## The change in volume per atom and distance to the site's neighbours of point defects in crystals that contain cadmium

Below are 8 point defects in crystals that contain cadmium with their change in volume per atom and distance to the site's neighbours, each calculated with r2SCAN using the unnamed code.

| crystal | crystal structure | defect | change in volume (%) | mean distance to neighbours (Å) |
|---|---|---|---|---|
| Cd2SO | Cmmm | N-doped, +0.5% biaxial strain in the (110) plane, cell of 32 atoms | -2.3 | 2.347 |
| BeCdSn2As4 | I-42m | Mg-doped, cell of 40 atoms | 2.2 | 2.553 |
| Zn5CdTe5S | P3m1 | Cu-doped, cell of 48 atoms | -1.7 | 2.559 |
| ZnCd3SeS3 | Ima2 | In-doped, cell of 32 atoms | 2.7 | 2.586 |
| Mg2Cd2Te3Se | C2 | 16.7% Sb | -0.2 | 2.798 |
| CdTe | zinc blende | Hf-doped, cell of 32 atoms | 0.6 | 2.816 |
| CdSe | zinc blende | Bi-doped, cell of 32 atoms | 2.8 | 2.848 |
| Cd5Se4S | Imm2 | 25% Br | 5.8 | 2.897 |

The change in volume per atom spans from -2.3 % for N-doped Cd2SO to 5.8 % for Cd5Se4S with 25% Br. As a rule, the distance to the site's neighbours is larger where the change in volume per atom is larger, with some exceptions. One exception is Mg-doped BeCdSn2As4, with a change in volume per atom of 2.2 % and a distance to the site's neighbours of 2.553 Å, compared with Mg2Cd2Te3Se with 16.7% Sb, with a change in volume per atom of -0.2 % and a distance to the site's neighbours of 2.798 Å. Its change in volume per atom is larger, but its distance to the site's neighbours is smaller. In-doped ZnCd3SeS3 and Hf-doped CdTe also go against the tendency. The change in volume per atom of In-doped ZnCd3SeS3 is larger (2.7 % against 0.6 %), but its distance to the site's neighbours (2.586 Å) is smaller than that of Hf-doped CdTe (2.816 Å). Taking only the 4 crystals that contain selenium, the mean change in volume per atom is 2.8 %. The remaining crystals average -0.3 %.